Poisson's ratio and elastic constant C33 of crystals of space group P-4m2

Below are Poisson's ratio and elastic constant C33 of 11 crystals of space group P-4m2. All values were calculated with PBEsol in Quantum ESPRESSO.

| crystal | Poisson's ratio | C33 (GPa) |
|---|---|---|
| B2AsP | 0.1462 | 310 |
| InAlN2 | 0.2962 | 223 |
| Si3Sn | 0.2488 | 122 |
| Al3GaSb2As2 | 0.2672 | 90 |
| Zn3CdSe4 | 0.3252 | 83 |
| ZnHgSe2 | 0.3484 | 75 |
| CdHgS2 | 0.3766 | 72 |
| HgCdSe2 | 0.3728 | 62 |
| Hg2TeS | 0.3975 | 59 |
| ZnCd2HgTe4 | 0.3414 | 57 |
| GeSnPb2 | 0.3153 | 52 |

Of all entries, Hg2TeS has the highest Poisson's ratio, 0.3975, and B2AsP the lowest Poisson's ratio, 0.1462. A higher elastic constant C33 generally goes with a lower Poisson's ratio here, though not in every case. One exception: the elastic constant C33 of CdHgS2 is higher than that of GeSnPb2, 72 GPa against 52 GPa, yet its Poisson's ratio, 0.3766, is higher than 0.3153. A further exception is HgCdSe2 versus ZnCd2HgTe4. Despite the higher elastic constant C33 of HgCdSe2, 62 GPa against 57 GPa, its Poisson's ratio is higher, 0.3728 against 0.3414.